## Crystals of space group Fm-3m: calculated lattice parameter a and Young's modulus

Each row of the table below is one of 12 crystals of space group Fm-3m. The columns give the lattice parameter a and Young's modulus, which we calculated with rigid-ion Morse in LAMMPS 22 Jul 2025.

| crystal | a (Å) | Young's modulus (GPa) |
|---|---|---|
| Sr2TiGeO6 | 7.750 | 260.1 |
| BaSrGe2O6 | 7.748 | 260.1 |
| SrMgTi2O6 | 7.743 | 250.6 |
| Ba2ZrSnO6 | 8.319 | 242.0 |
| Ca2TiSnO6 | 7.859 | 241.4 |
| Sr2TiSnO6 | 7.986 | 234.3 |
| Sr2ZrTiO6 | 8.071 | 233.9 |
| BaCaSn2O6 | 8.148 | 233.6 |
| Ba2TiSnO6 | 8.123 | 223.6 |
| Sr6GeO8 | 10.061 | 114.2 |
| Sr6SnO8 | 10.174 | 104.3 |
| Sr6ZrO8 | 10.205 | 101.8 |

Next we compared the Young's modulus with the lattice parameter a. Crystals with a higher Young's modulus mostly had a smaller lattice parameter a, though not in every case. The trend did not hold for every pair. Ba2ZrSnO6 had the higher Young's modulus (242.0 GPa against 233.9 GPa), yet its lattice parameter a (8.319 Å) was larger than that of Sr2ZrTiO6 (8.071 Å). We split the table into two groups. The 6 crystals that contain titanium had a mean lattice parameter a of 7.922 Å, and the rest had a mean of 9.109 Å.